### Electron affinity, band gap and ionisation energy of films with (010) faces

Below are electron affinity, band gap and ionisation energy of 7 films with (010) faces. They come from BLYP calculations run in SIESTA. Before these calculations, the structures had been relaxed with r2SCAN.

| crystal | crystal structure | film | electron affinity (eV) | band gap (eV) | ionisation energy (eV) |
|---|---|---|---|---|---|
| Ta2O5(010) | Cmmm | 19.5 Å | 4.2 | 0.9 | 5.13 |
| Au2O3(010) | Fdd2 | 9.6 Å | 6.1 | 0.3 | 6.36 |
| NaNO2(010) | Imm2 | 10.8 Å | 3.9 | 2.0 | 5.91 |
| BiSI(010) | Pnma | 4.2 Å | 3.7 | 2.2 | 5.90 |
| TaInO4(010) | P2/c | 11.6 Å | 3.6 | 3.1 | 6.70 |
| TiO2(010) | Pbca | 13.8 Å | 5.2 | 2.3 | 7.45 |
| In2O3(010) | Pbcn | 8.3 Å | 5.6 | 0.4 | 5.99 |

Au2O3(010) has the largest electron affinity in the table, at 6.1 eV. TaInO4(010) has the smallest, at 3.6 eV. On the whole, the band gap drops as the electron affinity rises. The tendency does not hold for TiO2(010) and NaNO2(010). TiO2(010) has a larger electron affinity (5.2 eV vs. 3.9 eV). Its band gap is nonetheless larger (2.3 eV vs. 2.0 eV).